## Calculated elastic constant C11, maximum zone-centre phonon frequency without LO shift and longitudinal speed of sound of crystals that contain aluminium

The table lists the elastic constant C11, maximum zone-centre phonon frequency without LO shift and longitudinal speed of sound of 13 crystals that contain aluminium, calculated with PBEsol in the unnamed code.

```
crystal,C11 (GPa),"max. phonon at Γ, no LO shift (cm⁻¹)",longitudinal speed of sound (km/s)
Th3Al2 (P4/mbm),117,321.17,3.57
AlGa2InSb4 (P3m1),84,309.37,3.92
AlIn3Sb3P (R3m),86,352.10,3.95
LaAl (CsCl type),75,198.37,4.34
Ta6AlNi (Pm-3),380,313.35,4.66
TaAlCuAg (P4mm),267,324.21,4.87
Ta6Al7 (R-3m),315,531.14,5.41
AlIr7 (Fm-3m),553,269.48,5.55
ThAl8Fe4 (I4/mmm),298,364.97,6.67
Sc6Al2O (Fm-3m),136,456.30,6.78
TaAlC2 (R-3m),542,744.97,7.02
NbAl5Ni2 (I4/mmm),266,372.53,7.17
Ti2AlCuO6 (R3),353,707.59,8.10
```

In general, the longitudinal speed of sound is higher where the maximum zone-centre phonon frequency without LO shift is higher. AlIn3Sb3P departs from this tendency: its maximum zone-centre phonon frequency without LO shift is higher than that of AlIr7 (352.10 cm⁻¹ against 269.48 cm⁻¹), yet its longitudinal speed of sound is lower (3.95 km/s against 5.55 km/s).

Another exception concerns Th3Al2 and LaAl. The maximum zone-centre phonon frequency without LO shift of Th3Al2, 321.17 cm⁻¹, is higher than that of LaAl, 198.37 cm⁻¹, yet the longitudinal speed of sound of Th3Al2, 3.57 km/s, is lower than that of LaAl, 4.34 km/s. The highest and lowest values of the maximum zone-centre phonon frequency without LO shift are those of TaAlC2 (744.97 cm⁻¹) and LaAl (198.37 cm⁻¹). Such results leave open whether every crystal listed can be synthesized. Several are hypothetical structures.